Gap between filled and empty levels and defect formation energy, calculated with PBE+D3(BJ) in VASP, for 9 point defects in crystals that contain indium. Values are below.

```
crystal,crystal structure,defect,gap between filled and empty levels (eV),defect formation energy (eV)
GaIn3Se4,P3m1,"O interstitial, cell of 33 atoms",0.535,-0.68
GaIn5Te2Se4,P3m1,"Se-on-Te antisite (site 2 of 2), cell of 36 atoms",0.121,-0.56
Ga3InSe3S,P3m1,"Ga-on-In antisite, cell of 32 atoms",0.731,-0.33
InAgI4,P2/m,"H interstitial, cell of 25 atoms",0.000,1.03
Ga3InTe4,P3m1,"Te interstitial, cell of 33 atoms",0.089,1.20
GaInSe2,R3m,"H interstitial, cell of 29 atoms",0.000,1.38
InSb3S6,R3m,"S vacancy (site 2 of 6), cell of 29 atoms",0.042,1.64
Ga3InTe2Se2,P3m1,"Te vacancy (site 1 of 2), cell of 31 atoms",0.035,2.47
GaInS2,P-6m2,"Ga vacancy, cell of 31 atoms",0.000,3.13
```

Defect formation energy and gap between filled and empty levels tend to move in opposite directions here. There are exceptions. The S vacancy in InSb3S6 is an exception with respect to the H interstitial in InAgI4. Its defect formation energy is higher (1.64 eV against 1.03 eV), but its gap between filled and empty levels is larger (0.042 eV against 0.000 eV). Average gap between filled and empty levels: 0.284 eV over the 5 crystals that contain selenium, 0.033 eV over all others.